**Reading a table of crystals that contain aluminium: maximum lasting d-shell moment and maximum instantaneous d-shell moment**

Consider the following 13 crystals that contain aluminium. Their maximum lasting d-shell moment and maximum instantaneous d-shell moment were calculated using w2dynamics at the PBEsol+DMFT level, and the results are given in the table. It should be borne in mind that the atomic positions and cell shapes come from a prior relaxation with r2SCAN. The DMFT results are for the paramagnetic state at 600 K.

```
crystal            max. lasting moment of a d shell (μB)  max. instantaneous moment of a d shell (μB)
AlNi2Cu3O6 (C2/m)                                  1.667                                         1.78
AlMo (Cmmm)                                        0.088                                         1.73
Al3Ru2 (P-3m1)                                     0.066                                         1.38
Hf2Al3Rh (R-3m)                                    0.036                                         1.19
AlNi4Ge3 (Im-3m)                                   0.029                                         0.95
Ta3NbAl12 (Im-3m)                                  0.181                                         1.72
AlCo2SiGe (P3m1)                                   0.070                                         1.30
AlCo5Si4 (P4/mmm)                                  0.283                                         1.32
MnAl (CsCl type)                                   2.459                                         2.90
AlRh (CsCl type)                                   0.030                                         1.12
Al4FeOs (Pmc2_1)                                   0.485                                         1.73
Nb4Al3 (P6/mmm)                                    0.179                                         1.75
TiNbAl4 (Amm2)                                     0.098                                         1.72
```

Looking down the maximum lasting d-shell moment column, the values run from 0.029 μB for AlNi4Ge3 up to 2.459 μB for MnAl. Crystals with a larger maximum lasting d-shell moment tend, on the whole, to have a larger maximum instantaneous d-shell moment as well. This does not hold for every pair. Although the maximum lasting d-shell moment of AlCo5Si4 (0.283 μB) is larger than that of AlMo (0.088 μB), the maximum instantaneous d-shell moment of AlCo5Si4 is smaller: 1.32 μB against 1.73 μB.